Table of volume per atom and density for crystals that contain silicon

Using VASP 6.6.1 at the PBE level, we calculated the volume per atom and density of 14 crystals that contain silicon. The results are tabulated below. The calculations do not produce the mean atomic mass, which is determined by the formula of each crystal.

| crystal | structure | mean atomic mass (u) | volume per atom (Å³) | density (g/cm³) |
|---|---|---|---|---|
| WSi2GeO8 | P3 | 36.72 | 18.541 | 3.289 |
| ZrHfSi2O8 | Cmm2 | 37.82 | 10.363 | 6.061 |
| SiGe2SnS8 | C2 | 45.71 | 25.686 | 2.955 |
| SrSc2Si2 | P4mm | 46.74 | 31.807 | 2.440 |
| CoPd2Si6 | P-3m1 | 48.92 | 15.005 | 5.414 |
| ZrTi2MoSi4 | C2/m | 49.41 | 15.943 | 5.146 |
| HfSiGeSn3N8 | Pm | 53.39 | 15.161 | 5.847 |
| ZrSi4Ge5 | R3m | 56.67 | 23.378 | 4.025 |
| Hf2SiPbO8 | P2 | 60.02 | 11.586 | 8.602 |
| SiSn2C | Pmm2 | 69.38 | 21.339 | 5.399 |
| Hf2NbVSi4 | Pmmm | 76.65 | 16.033 | 7.938 |
| Pd4SiGe | P-6m2 | 87.73 | 14.893 | 9.782 |
| Hf6AlSiC4 | P-6m2 | 97.84 | 14.987 | 10.840 |
| PdPtSi | P4_2/mmc | 109.86 | 15.700 | 11.620 |

The volume per atom and the density broadly move in opposite directions: crystals with a larger volume per atom mostly show a lower density. Compare PdPtSi with ZrHfSi2O8: the former has the larger volume per atom, at 15.700 Å³ against 10.363 Å³, but its density of 11.620 g/cm³ is higher than the 6.061 g/cm³ of ZrHfSi2O8.

Density is the mean atomic mass divided by the volume per atom, so PdPtSi can be denser than ZrHfSi2O8 despite its larger volume per atom. Its atoms average 109.86 u, compared with 37.82 u for ZrHfSi2O8. The 5 crystals that contain hafnium have a mean volume per atom of 13.626 Å³, compared with 20.255 Å³ for the rest.